The Poisson's ratio, elastic constant C44, maximum zone-centre phonon frequency without LO shift and volume per atom of 15 crystals of space group R3m were calculated with PET-MAD-S 1.6 in UPET, and the results are collected in the following table.

| crystal | Poisson's ratio | C44 (GPa) | max. phonon at Γ, no LO shift (cm⁻¹) | volume per atom (Å³) |
|---|---|---|---|---|
| Si7C3 | 0.24 | 81 | 825.84 | 13.433 |
| ZrHf2Ti2N5 | 0.25 | 180 | 556.98 | 10.908 |
| Al3In2AsP4 | 0.27 | 33 | 467.45 | 23.015 |
| Al3GaInSb5 | 0.28 | 22 | 318.93 | 30.462 |
| Al2In3Sb4P | 0.30 | 22 | 352.46 | 30.744 |
| TiRe3Te4S4 | 0.31 | 20 | 407.04 | 21.867 |
| Y2PdPtBi2 | 0.32 | 35 | 178.60 | 24.921 |
| NbRe3Te4S4 | 0.32 | 20 | 387.47 | 22.146 |
| MgSiAsP | 0.32 | 22 | 475.01 | 22.585 |
| In5As4N | 0.32 | 24 | 518.41 | 25.603 |
| MgHgS2 | 0.37 | 15 | 332.36 | 24.388 |
| Cd2Hg5Se7 | 0.37 | 11 | 185.50 | 29.534 |
| In4Au3P7 | 0.39 | 13 | 329.10 | 23.517 |
| Sc2CS | 0.39 | 10 | 655.20 | 20.032 |
| Hg5SeS4 | 0.39 | 10 | 271.03 | 26.853 |

As a rule, though not without exceptions, a higher Poisson's ratio goes together with a lower elastic constant C44 in this table. A case that runs against it is Y2PdPtBi2, whose Poisson's ratio of 0.32 exceeds the 0.28 of Al3GaInSb5, while its elastic constant C44 of 35 GPa is higher than the value for Al3GaInSb5, 22 GPa. A second exception appears when MgSiAsP is compared with TiRe3Te4S4. MgSiAsP has the higher Poisson's ratio (0.32 against 0.31), yet its elastic constant C44 of 22 GPa is higher than the 20 GPa found for TiRe3Te4S4.